The table below contains 11 crystals of three elements. For each of them it gives the longitudinal speed of sound and elastic constant C13, which were calculated with MACE-MPA-0 using MACE.

| crystal | structure | longitudinal speed of sound (km/s) | C13 (GPa) |
|---|---|---|---|
| Al2InN3 | P3m1 | 7.84 | 90 |
| Co4Ni3Cu | P-4m2 | 6.20 | 161 |
| TaNbGe2 | R-3m | 4.75 | 128 |
| Sc2TeO6 | R-3 | 4.97 | -10 |
| AuSbTe2 | R3m | 2.20 | 13 |
| Y4P2O3 | P-6m2 | 5.76 | 72 |
| MgCu3O4 | P3m1 | 5.60 | 100 |
| Mn6CoMo | P-6m2 | 4.86 | 71 |
| EuZnS2 | R-3m | 3.90 | 45 |
| ZrTiO4 | R-3m | 8.05 | 207 |
| Ag2AuSn | P-6m2 | 2.75 | 55 |

ZrTiO4 has the highest longitudinal speed of sound in this set, 8.05 km/s, while AuSbTe2 has the lowest, 2.20 km/s. Crystals with a higher longitudinal speed of sound mostly have a higher elastic constant C13 as well, though not in every case. Not every pair follows the trend. Sc2TeO6, whose longitudinal speed of sound is higher than that of Ag2AuSn (4.97 km/s versus 2.75 km/s), has an elastic constant C13 of -10 GPa, which is lower than the 55 GPa found for Ag2AuSn.